For 10 crystals that contain sulfur, the elastic constant C11, Poisson's ratio, volume per atom and transverse speed of sound were calculated with PET-OMat-S in UPET 0.3.1 and are given in the table. A calculated result does not prove that a crystal can be made. Some of the crystals in this set exist only on paper.

| crystal | C11 (GPa) | Poisson's ratio | volume per atom (Å³) | transverse speed of sound (km/s) |
|---|---|---|---|---|
| MoTeS (F-43m) | 81.36 | 0.3614 | 22.7 | 1.77 |
| Hg4Se3S (P3m1) | 63.67 | 0.3450 | 29.9 | 1.41 |
| Zn2HgSe2S (I-4m2) | 89.25 | 0.3080 | 24.6 | 2.01 |
| Na8SeS3 (Pm-3m) | 42.37 | 0.2389 | 24.4 | 2.64 |
| ZrSiS (P4/nmm) | 263.94 | 0.2138 | 17.1 | 4.33 |
| SrAg2S2 (P-3m1) | 92.06 | 0.3240 | 22.7 | 2.03 |
| NaCrSeS (R3m) | 113.74 | 0.2533 | 19.6 | 2.81 |
| RuS2 (Pa-3) | 390.20 | 0.2189 | 15.0 | 4.31 |
| NbGaCS (R3m) | 259.50 | 0.2493 | 14.1 | 3.11 |
| LiAlS2 (R-3m) | 157.99 | 0.2201 | 16.0 | 4.18 |

Crystals with a higher elastic constant C11 tend to have a smaller volume per atom. The tendency does not hold for Hg4Se3S and Na8SeS3. Although Hg4Se3S has a higher elastic constant C11, 63.67 GPa against 42.37 GPa, its volume per atom of 29.9 Å³ is larger than the 24.4 Å³ of Na8SeS3. The mean volume per atom is 24.6 Å³ for the 4 crystals that contain selenium and 17.9 Å³ for the others.